Phosphorus-doped crystals: calculated substitution energy, distance to the site's neighbours and change in volume per atom

Calculations with PBE in CP2K provided the substitution energy, distance to the site's neighbours and change in volume per atom of the 9 phosphorus-doped crystals listed here.

| crystal | crystal structure | defect | substitution energy (eV) | mean distance to neighbours (Å) | change in volume (%) |
|---|---|---|---|---|---|
| Si | R-3m | P-doped, −2.4% biaxial strain in the (111) plane, cell of 32 atoms | 0.03 | 2.3193 | -0.03 |
| Si5Ge3 | P3m1 | P-doped, −3% biaxial strain in the (0001) plane, cell of 32 atoms | 0.25 | 2.3739 | -0.17 |
| Si3Ge | Pm | P-doped, cell of 24 atoms | 0.29 | 2.3764 | -1.54 |
| Ge15Sn | Cm | P-doped, cell of 32 atoms | 0.40 | 2.4688 | -0.38 |
| Sn3Te2Se | P-3m1 | P-doped, −0.75% biaxial strain in the (0001) plane, cell of 24 atoms | 0.95 | 2.9149 | -0.72 |
| HgSe | P3_221 | P-doped, cell of 24 atoms | 1.41 | 2.4690 | -4.90 |
| SnPb3Te3Se | P4/mmm | P-doped, cell of 32 atoms | 1.67 | 3.0122 | -1.14 |
| PbS | I4/mmm | P-doped, −0.5% biaxial strain in the (001) plane, cell of 32 atoms | 1.82 | 2.9350 | -0.29 |
| HfTa2C3 | I4/mmm | P-doped, cell of 30 atoms | 1.97 | 2.4121 | 3.07 |

Crystals with a higher substitution energy mostly have a larger distance to the site's neighbours as well. The tendency fails for P-doped HfTa2C3 and P-doped Sn3Te2Se. Although P-doped HfTa2C3 has the higher substitution energy, 1.97 eV against 0.95 eV, its distance to the site's neighbours of 2.4121 Å is smaller than the 2.9149 Å of P-doped Sn3Te2Se. Of the crystals in the table, 3 contain silicon. Their mean substitution energy is 0.19 eV, while the others average 1.37 eV. Among these crystals, the substitution energy is highest for P-doped HfTa2C3, at 1.97 eV, and lowest for P-doped Si, at 0.03 eV. The defects carry no charge, and the pure elements serve as the reservoir for exchanged atoms in the energies.